Below are 17 point defects in crystals that contain cadmium, each with its change in volume per atom and distance to the site's neighbours as calculated with Stillinger-Weber in LAMMPS.

| crystal | crystal structure | defect | change in volume (%) | mean distance to neighbours (Å) |
|---|---|---|---|---|
| CdZnS2 | P3m1 | Te-doped, cell of 36 atoms | 2.263 | 2.64 |
| CdHgSeS | R3m | Te-doped, cell of 28 atoms | 1.484 | 2.73 |
| ZnCd3Se4 | P-43m | Hg-doped, cell of 32 atoms | 1.264 | 2.63 |
| Cd3SeS2 | P3m1 | Te-doped, cell of 36 atoms | 1.206 | 2.72 |
| Cd2SeS | P3m1 | Te-doped, cell of 36 atoms | 1.198 | 2.73 |
| Cd4Hg2Se5S | P3m1 | Te-doped, cell of 36 atoms | 1.134 | 2.75 |
| ZnCd5S6 | P3m1 | Se-doped, cell of 36 atoms | 0.743 | 2.53 |
| ZnCd2Hg3Te3S3 | Cm | Se-doped, cell of 36 atoms | 0.637 | 2.47 |
| CdS | wurtzite | Se-doped, cell of 36 atoms | 0.613 | 2.59 |
| ZnCd7Se8 | P3m1 | Hg-doped, cell of 48 atoms | 0.076 | 2.62 |
| Zn2Cd2SeS3 | R3m | Hg-doped, cell of 48 atoms | 0.059 | 2.51 |
| Cd4Te3Se | R3m | Hg-doped, cell of 32 atoms | 0.029 | 2.74 |
| ZnCd2Te3 | P3m1 | Hg-doped, cell of 24 atoms | -0.071 | 2.78 |
| Cd2TeSe | R3m | Hg-doped, cell of 28 atoms | -0.083 | 2.72 |
| Zn2Cd2Te3Se | R3m | S-doped, cell of 32 atoms | -0.619 | 2.58 |
| CdSe | wurtzite | 4.17% Zn | -0.784 | 2.50 |
| HgCdTe2 | P3m1 | Zn-doped, cell of 36 atoms | -0.937 | 2.68 |

We find no clear link between the change in volume per atom and the distance to the site's neighbours in this set. For the 8 crystals that contain zinc, the mean distance to the site's neighbours comes to 2.59 Å. The remaining crystals average 2.68 Å.